# Computed Debye temperature and Young's modulus of crystals that contain tin

We computed Debye temperature and Young's modulus with SevenNet-l3i5 in SevenNet for 16 crystals that contain tin, and the table gives the results.

| crystal | structure | elastic Debye temperature (K) | Young's modulus (GPa) |
|---|---|---|---|
| FeCoSn2 | P6/mmm | 278.44 | 105 |
| Sn2SN2 | Immm | 375.15 | 125 |
| Sr2CaSn3O9 | P4/mmm | 526.60 | 211 |
| CdCu2SnTe4 | Ama2 | 165.72 | 38 |
| ScGaSnO5 | P2/m | 492.62 | 159 |
| SnPb2TeSe2 | P-3m1 | 181.57 | 56 |
| Ni3Sn2Sb | P6/mmm | 242.94 | 81 |
| TiMn2SnO6 | R3 | 447.05 | 131 |
| Mg4SnPbO8 | F-43m | 442.96 | 133 |
| NiPdSn2 | Pmc2_1 | 175.17 | 48 |
| ZnCdNiSn | P3m1 | 178.14 | 42 |
| Si6SnC5 | P31m | 606.14 | 172 |
| CaHf2SnO6 | Amm2 | 367.49 | 134 |
| Hf3Si2Ge2SnO16 | C2 | 487.14 | 201 |
| CaSn2Pb | P4/mmm | 116.37 | 22 |
| MgCdSn2O6 | R3 | 426.19 | 145 |

The Debye temperature runs from 116.37 K for CaSn2Pb up to 606.14 K for Si6SnC5. If you compare crystals two at a time, the one with the higher Young's modulus mostly also has the higher Debye temperature. Look at CaHf2SnO6 and TiMn2SnO6 to see that the rule is not strict: CaHf2SnO6 has a higher Young's modulus (134 GPa against 131 GPa), but a lower Debye temperature (367.49 K against 447.05 K). Among the crystals that contain oxygen, 7 in number, the mean Debye temperature is 455.72 K. For the other crystals it is 257.74 K.